### Mean nearest-neighbour distance and elastic constant C33 of crystals that contain indium

Using SevenNet-0+D3(BJ) in SevenNet 0.13.0, we calculated the mean nearest-neighbour distance and elastic constant C33 of 13 crystals that contain indium, and the results are listed below.

| crystal | structure | mean nearest-neighbour distance (Å) | C33 (GPa) |
|---|---|---|---|
| Ga3InSe4 | P3m1 | 2.51 | 43.6 |
| GaInS2 | P6_3mc | 2.44 | 45.0 |
| GaInTeSe | R3m | 2.63 | 46.5 |
| InSe | P6_3/mmc | 2.66 | 53.1 |
| AlInO3 | R3m | 1.95 | 60.5 |
| LiInO2 | P4_12_12 | 1.97 | 110.9 |
| Al2GaIn4P7 | R3m | 2.43 | 118.9 |
| InN | wurtzite | 2.17 | 189.9 |
| GaInBi2O6 | P-6m2 | 2.11 | 197.5 |
| AlIn3O6 | R3 | 2.01 | 212.6 |
| AlInCdO4 | R3m | 2.01 | 263.0 |
| AlGaIn2O6 | P-6m2 | 1.97 | 276.8 |
| AlInCu2O4 | P-3m1 | 1.91 | 480.2 |

There is a general tendency for the mean nearest-neighbour distance to be smaller in crystals whose elastic constant C33 is higher. Counterexample: GaInBi2O6, elastic constant C33 197.5 GPa, mean nearest-neighbour distance 2.11 Å, against AlInO3, elastic constant C33 60.5 GPa, mean nearest-neighbour distance 1.95 Å. The elastic constant C33 is higher for GaInBi2O6, the mean nearest-neighbour distance larger. Another pair that does not follow the trend is InSe and Ga3InSe4. The higher elastic constant C33 belongs to InSe, 53.1 GPa against 43.6 GPa, but InSe has the larger mean nearest-neighbour distance, 2.66 Å against 2.51 Å. The highest elastic constant C33 in the table belongs to AlInCu2O4 (480.2 GPa). The lowest elastic constant C33 belongs to Ga3InSe4 (43.6 GPa). Splitting the table, the 3 entries that contain selenium come out at a mean elastic constant C33 of 47.7 GPa, compared with 195.5 GPa for the remainder.